The table gives the formation energy and elastic constant C13 calculated for 6 crystals of space group R-3m. The calculations were performed with UPET at the PET-OMat-S level.

\begin{tabular}{lrr}
\hline
crystal & formation energy (eV/atom) & C13 (GPa) \\
\hline
Fe5Co3Pt2 & -0.038 & 108 \\
Ti2Fe4SnC & 0.151 & 93 \\
GdYBi2 & -0.893 & 39 \\
Mg6BiAs3 & -0.352 & 34 \\
Li5BrCl4 & -1.896 & 13 \\
Cs2Rb2PCl & -0.792 & 6 \\
\hline
\end{tabular}

Crystals with a higher formation energy tend to have a higher elastic constant C13 as well. A deviation is observed for Ti2Fe4SnC compared with Fe5Co3Pt2. Its formation energy is higher (0.151 eV/atom against -0.038 eV/atom), but its elastic constant C13 (93 GPa) is lower than that of Fe5Co3Pt2 (108 GPa). The formation energy ranges from -1.896 eV/atom for Li5BrCl4 to 0.151 eV/atom for Ti2Fe4SnC.